**Oxygen vacancies in crystals that contain oxygen: maximum shift of a host atom, defect formation energy and outward shift of the neighbours**

I ran PBE+D3(BJ) calculations in the unnamed plane-wave code for 7 oxygen vacancies in crystals that contain oxygen. The table gives the resulting maximum shift of a host atom, defect formation energy and outward shift of the neighbours for each of them.

```
crystal  crystal structure                                                                 defect  max. shift of a host atom (Å)  defect formation energy (eV)  mean outward shift of neighbours (Å)
NiO2                 P-3m1                                            O vacancy, cell of 26 atoms                            0.0                          0.59                                −0.010
SnO                 P4/nmm  O vacancy, −0.75% biaxial strain in the (001) plane, cell of 31 atoms                            0.1                          3.82                                −0.048
NbWO4                P-6m2                             O vacancy (next to 3 Nb), cell of 23 atoms                            0.1                          4.51                                 0.002
MgSn5O6                 Cm                              O vacancy (site 2 of 3), cell of 35 atoms                            0.1                          4.26                                −0.027
CuSn3O4               Pmm2                    O vacancy (next to 2 Cu and 2 Sn), cell of 31 atoms                            0.1                          2.17                                −0.045
MgSnO2                  Pm                              O vacancy (site 4 of 6), cell of 23 atoms                            0.2                          5.95                                 0.029
NbI2O                   C2                                            O vacancy, cell of 31 atoms                            0.3                          5.21                                 0.198
```

The largest outward shift of the neighbours in the table belongs to the O vacancy in NbI2O (0.198 Å), the smallest to the O vacancy in SnO (−0.048 Å). On the whole, defect formation energy rises with outward shift of the neighbours in this table, though not in every case. Among the exceptions I count the O vacancy in NiO2 and the O vacancy in SnO. Here the crystal with the larger outward shift of the neighbours, the O vacancy in NiO2 (−0.010 Å against −0.048 Å), has the lower defect formation energy (0.59 eV against 3.82 eV). I split the table into the 4 crystals that contain tin and the remaining ones. Their mean outward shifts of the neighbours are −0.023 Å and 0.063 Å. Each defect is neutral, and its energy counts atoms as exchanged with the pure elements.